Mean nearest-neighbour distance and surface energy of films that contain oxygen

We calculated the mean nearest-neighbour distance and surface energy of 10 films that contain oxygen with PET-OMat-S, using UPET, and list them in the table.

```
crystal          crystal structure    film  mean nearest-neighbour distance (Å)  surface energy (J/m²)
ZnWO4(001)                    P2/c   7.5 Å                                1.900                    1.1
YNbO4(010)                    C2/c   5.5 Å                                1.935                    1.0
SiO2(100)                 P4_2/mnm   6.4 Å                                1.739                    1.0
ZrHfO4(100)                  I-4m2   8.1 Å                                2.001                    0.9
Co3NiPd2O6(100)               C2/m   7.1 Å                                1.912                    0.9
ZrTiO4(100)                P-42_1m   7.2 Å                                1.928                    0.9
ZnO(10-10)                wurtzite  11.4 Å                                1.946                    0.9
InAgO2(11-20)                 R-3m   9.9 Å                                2.099                    0.8
PbO2(100)                   rutile  10.0 Å                                2.179                    0.7
TaVO4(010)                    Cmmm   6.7 Å                                1.960                    0.5
```

Among these crystals, SiO2(100) has the smallest mean nearest-neighbour distance, 1.739 Å, and PbO2(100) the largest, 2.179 Å. Crystals with a larger mean nearest-neighbour distance tend to have a lower surface energy. Not every pair fits, however. Compared with Co3NiPd2O6(100), YNbO4(010) has the larger mean nearest-neighbour distance, 1.935 Å against 1.912 Å, and still its surface energy of 1.0 J/m² is higher than the 0.9 J/m² of Co3NiPd2O6(100). Another counterexample follows from comparing InAgO2(11-20) with TaVO4(010). Although the mean nearest-neighbour distance of InAgO2(11-20) is larger (2.099 Å against 1.960 Å), the surface energy of InAgO2(11-20) is higher, with 0.8 J/m² compared with 0.5 J/m² for TaVO4(010). The comparison of ZnO(10-10) with TaVO4(010) shows that a similar mean nearest-neighbour distance (1.946 Å and 1.960 Å) does not imply a similar surface energy (0.9 J/m² and 0.5 J/m²).